# Table of distance to the site's neighbours, change in volume per atom and maximum atomic spin moment: point defects in crystals that contain tungsten

The table below lists the distance to the site's neighbours, change in volume per atom and maximum atomic spin moment of 8 point defects in crystals that contain tungsten, all calculated with PBEsol in GPAW.

```
crystal   crystal structure                      defect  mean distance to neighbours (Å)  change in volume (%)  max. spin moment of an atom (μB)
ReW                    Cmmm                      25% Mn                             2.67                -2.852                               2.4
W2B                  I4/mcm                    6.25% Mn                             2.71                -1.409                               1.4
W                       bcc                    12.5% Co                             2.70                -3.521                               1.3
W2MoSi6                C222  Mn-doped, cell of 36 atoms                             2.57                -0.801                               1.0
ZnCdW2O8                 P2                     12.5% F                             2.28                 2.441                               0.5
NbCo4W                F-43m   V-doped, cell of 24 atoms                             2.75                -0.527                               0.3
WO3                  P2_1/c                     4.17% N                             1.94                 2.026                               0.2
WS3               ReO3 type   V-doped, cell of 32 atoms                             2.29                -0.754                               0.0
```

The largest maximum atomic spin moment in the table belongs to ReW with 25% Mn (2.4 μB), and the smallest to V-doped WS3 (0.0 μB). Taken across the table, the crystals with the larger change in volume per atom mostly show the smaller maximum atomic spin moment. Compare ZnCdW2O8 with 12.5% F and V-doped WS3. Although ZnCdW2O8 with 12.5% F has the larger change in volume per atom (2.441 %, with -0.754 % for V-doped WS3), its maximum atomic spin moment is larger, at 0.5 μB against 0.0 μB.